## Change in volume per atom and distance to the site's neighbours in a set of point defects in crystals that contain potassium

In this example we look at 17 point defects in crystals that contain potassium. For each of them the table gives the change in volume per atom and distance to the site's neighbours, all calculated with PET-OMat-S+D3(BJ) using UPET.

```
crystal	crystal structure	defect	change in volume (%)	mean distance to neighbours (Å)
K2NaCl3	P-3m1	16.7% Se, +1.5% biaxial strain in the (0001) plane	3.62	3.3146
KLaTi2O6	P4/mmm	25% Sb	3.31	2.0000
KZnBi	P4/nmm	25% Ga	2.28	2.9267
KCl	rock salt	Se-doped, cell of 32 atoms	1.65	3.1742
K2PtC2	P-3m1	8.33% B	1.31	1.3910
K3NaS2O8	P-3m1	Rb-doped, cell of 42 atoms	1.24	2.6848
K2SnAs2S6	P-3	5.56% Cl	1.11	2.7844
KSbO3	R-3	Ag-doped, cell of 40 atoms	0.31	2.7869
KLiNb2O6	R3	Ta-doped, cell of 30 atoms	-0.08	1.9012
K2NbBiO6	Fm-3m	W-doped, cell of 40 atoms	-0.24	1.9800
KNbF6	P4_2/mcm	Mo-doped, cell of 32 atoms	-0.36	1.9140
KMgAs	P4/nmm	Al-doped, cell of 24 atoms	-0.45	2.5921
K3Bi	P6_3/mmc	Te-doped, cell of 24 atoms	-0.48	3.8145
KNa2AsO4	I-42m	Si-doped, cell of 32 atoms	-0.58	1.6519
KNaTaNbO6	Pmmm	Ti-doped, cell of 40 atoms	-0.97	1.9846
K5BrCl4	R-3m	20% Sr	-1.30	3.1838
KIF4	I4/mcm	Se-doped, cell of 24 atoms	-2.16	1.9448
```

Sorting the table by distance to the site's neighbours leaves the values of change in volume per atom in no recognisable order, so the two appear unrelated in this set. Of all the crystals listed, K2NaCl3 with 16.7% Se has the largest change in volume per atom (3.62 %) and Se-doped KIF4 the smallest (−2.16 %). A similar distance to the site's neighbours does not guarantee a similar change in volume per atom, as Se-doped KCl and K5BrCl4 with 20% Sr show. With 3.1742 Å and 3.1838 Å, their distance to the site's neighbours hardly differs, but the change in volume per atom is 1.65 % and −1.30 % respectively.